### Point defects in crystals that contain tellurium: density of states near the Fermi level, distance to the site's neighbours and change in volume per atom

r2SCAN calculations in VASP 6.6.1 gave the density of states near the Fermi level, distance to the site's neighbours and change in volume per atom listed here for 9 point defects in crystals that contain tellurium.

```
crystal,crystal structure,defect,DOS within 0.4 eV of the Fermi level (states/eV per atom),mean distance to neighbours (Å),change in volume (%)
ZrTe,WC type,"Se-doped, cell of 36 atoms",0.222,2.84,-0.9
Cu3PTe4,I-42m,"Cd-doped, cell of 32 atoms",0.263,2.83,2.7
GaInTe2,R-3m,25% As,0.283,2.79,-7.1
RuTe2,Pa-3,12.5% In,0.291,2.89,4.2
TlCu2Te2,I4/mmm,"Cd-doped, cell of 25 atoms",0.351,2.90,3.2
GaIn2Te3,P-3m1,"S-doped, cell of 24 atoms",0.394,2.96,-2.4
InTe,rock salt,"Bi-doped, cell of 32 atoms",0.436,3.16,1.3
PtTe,NiAs type,"Sb-doped, cell of 32 atoms",0.491,2.99,2.6
ScTe,P6_3/mmc,6.25% Cl,0.650,3.16,-0.2
```

A larger distance to the site's neighbours tends to go with a higher density of states near the Fermi level. Compare Se-doped ZrTe and GaInTe2 with 25% As: the distance to the site's neighbours of Se-doped ZrTe is larger (2.84 Å against 2.79 Å), but its density of states near the Fermi level is lower (0.222 states/eV per atom against 0.283 states/eV per atom).